**On the mean nearest-neighbour distance and surface energy of films that contain titanium**

Calculations with SevenNet-0 in SevenNet provide the mean nearest-neighbour distance and surface energy of the 10 films that contain titanium gathered in the table below.

| crystal | crystal structure | film | mean nearest-neighbour distance (Å) | surface energy (J/m²) |
|---|---|---|---|---|
| HfTiO4(100) | I-4m2 | 5.9 Å | 1.902 | 0.66 |
| Ti2N2O(110) | Cmc2_1 | 20.5 Å | 1.853 | 0.90 |
| Sr2ZrTiO6(100) | I4/m | 8.5 Å | 2.065 | 0.95 |
| TiNbO4(100) | I-4m2 | 7.9 Å | 1.920 | 0.62 |
| TiNb(100) | Cmmm | 6.5 Å | 2.754 | 2.21 |
| TiIrO4(100) | I-4m2 | 3.9 Å | 1.894 | 0.55 |
| TiAs(11-20) | P6_3/mmc | 9.1 Å | 2.514 | 1.16 |
| MgTi2O5(001) | Cmcm | 10.1 Å | 1.854 | 1.02 |
| HfTiSi2(010) | Pmc2_1 | 5.1 Å | 2.511 | 2.03 |
| TiC(001) | rock salt | 12.9 Å | 2.133 | 1.94 |

A tendency can be seen between the two properties, in that a larger mean nearest-neighbour distance usually comes with a higher surface energy. Compare TiNbO4(100) and MgTi2O5(001). Although the mean nearest-neighbour distance of TiNbO4(100) is larger (1.920 Å against 1.854 Å), its surface energy (0.62 J/m²) is lower than the 1.02 J/m² of MgTi2O5(001).